Table of minimum optical phonon frequency, band gap and density for crystals that contain zinc

Calculated values (PBE, VASP 6.6.1) of the minimum optical phonon frequency, band gap and density for 17 crystals that contain zinc follow.

```
crystal     structure  min. optical phonon at Γ (cm⁻¹)  band gap (eV)  density (g/cm³)
Sc2ZnO4        spinel                            111.6          2.961             4.25
ZnS          wurtzite                             67.0          2.079             4.01
MgZnSeS          Pmm2                             82.4          1.971             3.57
MgZnTe2        Pmc2_1                             37.3          1.538             4.47
ZnAl2Se4       spinel                             88.1          1.359             4.73
Zn2BeTeS2        Imm2                             71.1          1.304             4.37
ZnCd2S3          Imm2                             55.4          1.230             4.46
MgZn2CdTe4         Cm                             35.2          1.095             4.99
Zn2TeSe         P-4m2                             53.8          0.857             5.29
Zn2CdHgS4          Cm                             30.9          0.809             5.11
RbScZnN2        P-4m2                             51.0          0.768             3.82
ZnCdSe2        Pmc2_1                             38.7          0.737             5.25
Zn4HgTe5         Imm2                             26.4          0.529             5.92
ZnCd2Te2Se       P3m1                             28.9          0.368             5.44
SrZn2Si2         Imm2                             54.7          0.000             4.66
TiZn2Pt       Heusler                            109.3          0.000            10.53
Zn2Cd2TeS3       P3m1                             24.9          0.000             4.76
```

The tendency is clear but not strict: a higher density usually means a smaller band gap. ZnAl2Se4 and RbScZnN2 do not fit. The density is higher for ZnAl2Se4 (4.73 g/cm³ against 3.82 g/cm³), while the band gap of ZnAl2Se4 is larger (1.359 eV against 0.768 eV). Likewise, Zn2TeSe and SrZn2Si2 do not follow the trend. Of the two, Zn2TeSe has the higher density (5.29 g/cm³ against 4.66 g/cm³), while its band gap, 0.857 eV, is larger than the 0.000 eV of SrZn2Si2. Of all entries, TiZn2Pt has the highest density, at 10.53 g/cm³, and MgZnSeS the lowest, at 3.57 g/cm³.